Calculated surface energy and mean nearest-neighbour distance for films with (110) faces

This table reports the surface energy and mean nearest-neighbour distance of 13 films with (110) faces, calculated with MACE-MPA-0 using MACE.

\begin{tabular}{lrrrr}
\hline
crystal & crystal structure & film & surface energy (J/m²) & mean nearest-neighbour distance (Å) \\
\hline
Cu2P2O7(110) & C2/m & 10.4 Å & 0.31 & 1.6099 \\
InCuSe2(110) & I-42d & 4.1 Å & 0.32 & 2.4318 \\
K6BrCl5(110) & P2/m & 3.9 Å & 0.32 & 2.9131 \\
MgSc(110) & CsCl type & 15.1 Å & 0.97 & 3.0825 \\
TaAlO4(110) & I4\_1md & 9.2 Å & 1.07 & 1.8840 \\
Al2Cu(110) & antifluorite & 8.1 Å & 1.14 & 2.4850 \\
ZrO2(110) & I4\_1/amd & 5.7 Å & 1.21 & 1.9899 \\
ScVMnCo(110) & P4mm & 6.2 Å & 1.69 & 2.4659 \\
Mn2ZnAl(110) & P4/mmm & 3.8 Å & 1.71 & 2.6250 \\
AlGaCo2(110) & P4/mmm & 6.0 Å & 1.76 & 2.4432 \\
Al2CoIr(110) & Heusler & 4.1 Å & 2.05 & 2.5397 \\
Mg4ZnO5(110) & C2/m & 11.3 Å & 2.07 & 2.0242 \\
Fe2Ni3(110) & I4/mmm & 3.5 Å & 2.11 & 2.4105 \\
\hline
\end{tabular}

Among these crystals, Fe2Ni3(110) has the highest surface energy, 2.11 J/m², and Cu2P2O7(110) the lowest surface energy, 0.31 J/m². No clear relation between the mean nearest-neighbour distance and the surface energy is apparent in this table. On average, crystals that contain copper (3 of them) show a surface energy of 0.59 J/m², and the others one of 1.50 J/m².